What we had here were 12 point defects in crystals that contain titanium, and for each of them we calculated the gap between filled and empty levels and change in volume per atom with HSE06, using the unnamed plane-wave code.

```
crystal     crystal structure                      defect  gap between filled and empty levels (eV)  change in volume (%)
MgTiNi2Sb2              I-42d                    12.5% Te                                     0.000                  0.21
Ti4AlN3              P6_3/mmc                    12.5% In                                     0.000                  0.64
BaTiO3                   Amm2                    12.5% Lu                                     0.000                 −2.67
SrTiO3                 I4/mcm   Y-doped, cell of 40 atoms                                     0.000                 −0.78
TiS2                    Fd-3m                    12.5% Se                                     0.581                  0.88
Ti3PbO7                P2_1/m  Ag-doped, cell of 44 atoms                                     0.940                 −0.73
Ti4Bi2O11                C2/m   P-doped, cell of 34 atoms                                     1.205                  6.05
Ti3Pb2O8                 C2/m  Sb-doped, cell of 26 atoms                                     1.502                  1.59
MgTi2O5                  Cmcm   P-doped, cell of 48 atoms                                     2.118                  3.27
Sr2TiO4                I4/mmm                    2.78% Se                                     3.021                  2.46
PbTiO3                   P4mm                       25% V                                     3.318                  0.84
CaTiO3                   Pnma   S-doped, cell of 40 atoms                                     3.469                  4.65
```

The 9 crystals that contain oxygen had a mean gap between filled and empty levels of 1.730 eV, compared with 0.194 eV for the others. As a tendency rather than a strict rule, the crystals with the larger changes in volume per atom also had the larger gaps between filled and empty levels. One exception was P-doped Ti4Bi2O11 against PbTiO3 with 25% V. P-doped Ti4Bi2O11 had the larger change in volume per atom (6.05 % against 0.84 %), yet its gap between filled and empty levels was smaller, 1.205 eV against 3.318 eV. We saw the same thing again with Ti4AlN3 with 12.5% In and Ag-doped Ti3PbO7. Of the two, Ti4AlN3 with 12.5% In had the larger change in volume per atom (0.64 % versus −0.73 %), and still it had the smaller gap between filled and empty levels, 0.000 eV versus 0.940 eV.